### Films with (10-11) faces: minimum direct gap, ionisation energy and electron affinity

Each row of the table belongs to one of 15 films with (10-11) faces and shows its minimum direct gap, ionisation energy and electron affinity, as GPAW 26.7.0 calculates them with HSE06@PBE. We use crystal structures that PBE relaxed beforehand.

| crystal | crystal structure | film | minimum direct gap (eV) | ionisation energy (eV) | electron affinity (eV) |
|---|---|---|---|---|---|
| In2O3(10-11) | R-3c | 9.2 Å | 2.19 | 7.97 | 5.767 |
| NaNbO3(10-11) | – | 9 Å, O at the surface | 5.88 | 7.62 | 1.882 |
| Hf2P2S(10-11) | P-3m1 | 6.2 Å | 1.24 | 3.92 | 2.958 |
| CaZn2As2(10-11) | P-3m1 | 12.9 Å | 1.46 | 5.05 | 3.587 |
| Al2O3(10-11) | R-3c | 9.9 Å | 5.46 | 8.50 | 3.062 |
| C(10-11) | P6_3/mmc | 8.7 Å, H-capped | 3.15 | 3.85 | 0.697 |
| Na2Nb2SeO5(10-11) | – | 9 Å, Se at the surface | 3.85 | 6.87 | 3.064 |
| LiNbO3(10-11) | R-3 | 4.3 Å | 5.16 | 8.29 | 3.262 |
| Ga2O3(10-11) | R-3c | 6.3 Å | 3.99 | 8.91 | 4.927 |
| Li2Nb2SO5(10-11) | – | 9 Å, S at the surface | 3.95 | 7.68 | 3.809 |
| ZnSnO3(10-11) | R-3 | 8.8 Å | 2.69 | 8.24 | 5.548 |
| Rb2O(10-11) | R-3m | 7.3 Å | 1.73 | 2.99 | 1.321 |
| Na2Nb2SO5(10-11) | – | 9 Å, S at the surface | 4.32 | 7.13 | 2.858 |
| GeO2(10-11) | P3_221 | 10.5 Å | 2.70 | 8.96 | 6.319 |
| In2S3(10-11) | R-3c | 8.2 Å | 2.19 | 7.35 | 5.165 |

Of all entries, GeO2(10-11) has the highest ionisation energy, at 8.96 eV, and Rb2O(10-11) the lowest ionisation energy, at 2.99 eV. When we move to crystals whose ionisation energy is higher, the electron affinity mostly becomes larger too. Compare Al2O3(10-11) with In2S3(10-11): the ionisation energy is 8.50 eV for Al2O3(10-11) and 7.35 eV for In2S3(10-11), while the electron affinity is 3.062 eV and 5.165 eV. So the crystal with the higher ionisation energy here has the smaller electron affinity. The mean ionisation energy is 7.56 eV among the 11 crystals that contain oxygen, compared with 5.04 eV among the others. A similar ionisation energy, 3.92 eV for Hf2P2S(10-11) and 3.85 eV for C(10-11), does not bring a similar electron affinity. The values are 2.958 eV and 0.697 eV.